**Table of shear modulus, elastic constant C11, density and volume per atom for crystals of two elements**

This table covers 12 crystals of two elements. Their shear modulus, elastic constant C11, density and volume per atom were calculated with PBEsol using VASP.

| crystal | shear modulus (GPa) | C11 (GPa) | density (g/cm³) | volume per atom (Å³) |
|---|---|---|---|---|
| BP (wurtzite) | 164 | 413.12 | 3.00 | 11.550 |
| LiCu2 (P6/mmm) | 23 | 157.42 | 6.07 | 12.223 |
| Ni2Sn (P6_3/mmc) | 44 | 257.51 | 9.71 | 13.462 |
| V3Sb (Pm-3n) | 88 | 342.50 | 7.88 | 14.470 |
| LiGa (Fd-3m) | 32 | 69.49 | 4.37 | 14.546 |
| CdPt (P4/mmm) | 57 | 252.60 | 15.27 | 16.724 |
| LaAl4 (I4/mmm) | 30 | 99.23 | 3.95 | 20.765 |
| Si2Sn (I-4m2) | 43 | 134.34 | 3.96 | 24.424 |
| AuSb2 (Pa-3) | 29 | 137.67 | 9.85 | 24.741 |
| SrIn2 (P6/mmm) | 24 | 82.30 | 6.09 | 28.823 |
| SrSb (P-62m) | 20 | 63.30 | 4.83 | 35.977 |
| TlI (rock salt) | 7 | 46.83 | 6.74 | 40.793 |

The elastic constant C11 and the shear modulus mostly rise together in this table. Compared with LiGa, LiCu2 has a higher elastic constant C11, 157.42 GPa against 69.49 GPa. Even so, its shear modulus of 23 GPa is lower than that of LiGa, 32 GPa. In this set the shear modulus is highest for BP (164 GPa) and lowest for TlI (7 GPa).